# Computed longitudinal speed of sound and volume per atom for crystals of space group Im-3m

Using MACE at the MACE-MPA-0 level, I obtained the longitudinal speed of sound and volume per atom for 17 crystals of space group Im-3m, as tabulated below. Note on the mass column: these values follow from the formulas and were not computed.

```
crystal      longitudinal speed of sound (km/s)  mean atomic mass (u)  volume per atom (Å³)
Ti3NbAl12                                 7.325                    35                 15.59
Ca12Si3SnO4                               6.138                    37                 22.05
MoTe3O12                                  7.589                    42                 13.95
Ca12SiSn3O4                               5.905                    46                 22.76
Ti3AlCo4                                  6.087                    51                 12.72
Mn3FeNi12                                 6.247                    58                 11.37
ZnNi12Ge3                                 5.588                    62                 11.40
TiAl3Ru4                                  6.553                    67                 13.93
V7Pt                                      5.878                    69                 13.57
Mn3FeRu12                                 6.426                    90                 13.47
Hf4Ni7Ge6                                 4.999                    92                 14.51
Ta4Co7Ge6                                 5.417                    92                 13.46
TaNb3Rh12                                 6.242                   106                 14.93
Ga4CoIr3                                  4.590                   114                 13.82
Ta3Mo5                                    5.648                   128                 16.58
Nb3W5                                     5.497                   150                 16.77
TaW7                                      5.405                   183                 16.27
```

Across the table, the longitudinal speed of sound and the mean atomic mass broadly move in opposite directions. An exception: TaNb3Rh12 has a higher longitudinal speed of sound than ZnNi12Ge3 (6.242 km/s against 5.588 km/s), yet its mean atomic mass of 106 u is higher than the 62 u of ZnNi12Ge3. The longitudinal speed of sound ranges from 4.590 km/s for Ga4CoIr3 to 7.589 km/s for MoTe3O12. I find a mean longitudinal speed of sound of 6.655 km/s for the 3 crystals that contain aluminium, and of 5.826 km/s for all others. A nearly identical longitudinal speed of sound (5.588 km/s for ZnNi12Ge3, 5.497 km/s for Nb3W5) does not imply a similar mean atomic mass: the values are 62 u and 150 u.